We calculated the density and lattice parameter a of 10 crystals with the fluorite structure that contain arsenic with PBE, using VASP 6.6.1, and list them in the table. The mean atomic mass listed here follows from the formula and is not an outcome of the calculations.

| crystal | density (g/cm³) | a (Å) | mean atomic mass (u) |
|---|---|---|---|
| TlAs2 | 7.32 | 6.85 | 118 |
| AsTe2 | 6.12 | 7.10 | 110 |
| CsAs2 | 4.13 | 7.69 | 94 |
| SbAs2 | 5.75 | 6.79 | 91 |
| SnAs2 | 5.78 | 6.76 | 90 |
| InAs2 | 5.85 | 6.72 | 88 |
| MoAs2 | 7.06 | 6.14 | 82 |
| AsSe2 | 5.42 | 6.59 | 78 |
| GaAs2 | 5.65 | 6.36 | 73 |
| ScAs2 | 4.75 | 6.48 | 65 |

The lattice parameter a ranges from 6.14 Å for MoAs2 up to 7.69 Å for CsAs2. The lattice parameter a and the mean atomic mass largely go together: a larger lattice parameter a usually comes with a higher mean atomic mass. CsAs2 and TlAs2 provide a counterexample. The lattice parameter a of CsAs2 is larger (7.69 Å against 6.85 Å), but the mean atomic mass of CsAs2 is lower (94 u against 118 u). ScAs2 and MoAs2 also go against the tendency. With 6.48 Å for ScAs2 and 6.14 Å for MoAs2, ScAs2 has the larger lattice parameter a, and yet its mean atomic mass of 65 u is lower than that of MoAs2 at 82 u. Along the series GaAs2 6.36 Å, InAs2 6.72 Å, TlAs2 6.85 Å, in which a single element moves down its group, the lattice parameter a rises at each step.